Crystals that contain zirconium: densities of states near the Fermi level

For 11 crystals that contain zirconium we tabulate the densities of states near the Fermi level. These are computed results, obtained with PBEsol using SIESTA 5.4.2. The crystal structures had been relaxed beforehand with a different method, PBE. Bear in mind that the mean atomic mass is a property of the formula alone and not an output of the calculations.

| crystal | structure | DOS within 0.2 eV of the Fermi level (states/eV per atom) | mean atomic mass (u) |
|---|---|---|---|
| Zr2Ga | I4/mcm | 0.984 | 84.1 |
| Zr2NbVSi4 | Pmmm | 0.543 | 54.8 |
| Zr2TaNbSi4 | Pmmm | 0.483 | 71.1 |
| ZrNiGe2 | Pmn2_1 | 0.433 | 73.8 |
| ZrNb2N3 | P-3m1 | 0.419 | 53.2 |
| ZrN | rock salt | 0.330 | 52.6 |
| ZrCo2Si6 | P-3m1 | 0.308 | 42.0 |
| Zr3Nb2C5 | I4/mmm | 0.302 | 52.0 |
| ZrHf2CN2 | P-3m1 | 0.276 | 81.4 |
| ZrTiSi4 | Amm2 | 0.236 | 41.9 |
| ZrHf3C4 | R-3m | 0.144 | 84.3 |

The density of states near the Fermi level and the mean atomic mass show no obvious connection across these crystals.